# Lattice parameter a, density and band gap in crystals of space group P-43m that contain tellurium

The table holds calculated lattice parameter a, density and band gap. It covers 14 crystals of space group P-43m that contain tellurium. The calculations used PBE in GPAW.

```
crystal       a (Å)  density (g/cm³)  band gap (eV)
Mg4Te3Se     6.3724             3.59            2.1
Be4TeSe3     5.3120             4.44            2.1
SrLi3AlTe4   6.5915             3.74            1.4
Zn4TeS3      5.6302             4.52            1.2
Zn4Te3S      5.9899             5.23            1.0
Zn4TeSe3     5.8426             5.21            1.0
Zn3CdTe4     6.2744             5.51            0.9
LaSc3Co4Te4  6.1984             7.11            0.8
Cd4Te3Se     6.4931             5.53            0.5
Y4Sb2Te3     7.1633             4.44            0.0
Hg4TeSe3     6.3666             7.51            0.0
Zn4Te3O      5.7822             5.67            0.0
Hg4Te3Se     6.5554             7.45            0.0
Zn4TeO3      5.0090             5.78            0.0
```

There is no clear link between the band gap and the lattice parameter a in these data. Expect the PBE band gaps to be smaller than measured values.